Calculated formation energy and net spin moment per atom of crystals that contain iron

We consider 13 crystals that contain iron. Their formation energy and net spin moment per atom were calculated at the PBE level with VASP 6.6.1 and are listed in the table. Unlike the other columns, the mean atomic mass is fixed by the formula and was not calculated.

```
crystal	structure	formation energy (eV/atom)	net moment per atom (μB)	mean atomic mass (u)
Y3Fe3Bi4	Fdd2	-0.20	0.000	127.0
VFe2Sn	I4/mmm	-0.05	0.000	70.3
MgFe6P4	P-6m2	-0.55	0.000	43.9
V4Fe4Ge7	I4/mmm	-0.17	0.000	62.4
BaAl9Fe2	P6/mmm	-0.32	0.000	41.0
Hf4Nb5Fe4Sn	I4/mcm	-0.10	0.000	108.6
Sc2Fe3CoSi4	Pma2	-0.70	0.100	42.9
Cs6Ba3FeSb4	P6_3/mmc	-0.39	0.152	125.2
CaFeP	P-6m2	-0.61	0.591	42.3
LiFeCl4	Cmmm	-1.06	0.827	34.1
CrFe2CoNi8	P4/mmm	-0.04	1.004	57.7
Fe2NiSn	Ama2	-0.01	1.234	72.3
Na2Fe5Bi	Cmcm	0.49	1.428	66.8
```

No systematic connection between the formation energy and the net spin moment per atom is apparent in these results.